The table lists the maximum zone-centre phonon frequency without LO shift and Young's modulus of 9 crystals that contain tin, calculated with PBEsol in VASP 6.6.1.

```
crystal                max. phonon at Γ, no LO shift (cm⁻¹)  Young's modulus (GPa)
Ge2SnN4 (R3m)                                        840.24                  312.4
HfTiSn2O8 (P-1)                                      763.71                  249.8
GeSnO4 (I4_1/a)                                      765.90                  152.6
La2CdSnO6 (P2_1/c)                                   599.46                  136.9
Si3Ge5Sn2 (I-4m2)                                    378.80                  106.9
ScAgSn (half-Heusler)                                203.96                  103.2
PtSnTe4 (P2/m)                                       171.82                   56.8
LiMgAuSn (F-43m)                                     302.81                   53.6
Li2CdSnS4 (I-42m)                                    386.73                   42.1
```

Ge2SnN4 shows the highest maximum zone-centre phonon frequency without LO shift, 840.24 cm⁻¹, while PtSnTe4 shows the lowest maximum zone-centre phonon frequency without LO shift, 171.82 cm⁻¹. In most cases, a higher Young's modulus goes with a higher maximum zone-centre phonon frequency without LO shift.

The tendency does not hold for ScAgSn and Li2CdSnS4. Although ScAgSn has the higher Young's modulus, 103.2 GPa compared with 42.1 GPa, its maximum zone-centre phonon frequency without LO shift of 203.96 cm⁻¹ is lower than the 386.73 cm⁻¹ of Li2CdSnS4. Averaged over the 3 crystals that contain oxygen, the maximum zone-centre phonon frequency without LO shift is 709.69 cm⁻¹, against 380.73 cm⁻¹ for the rest.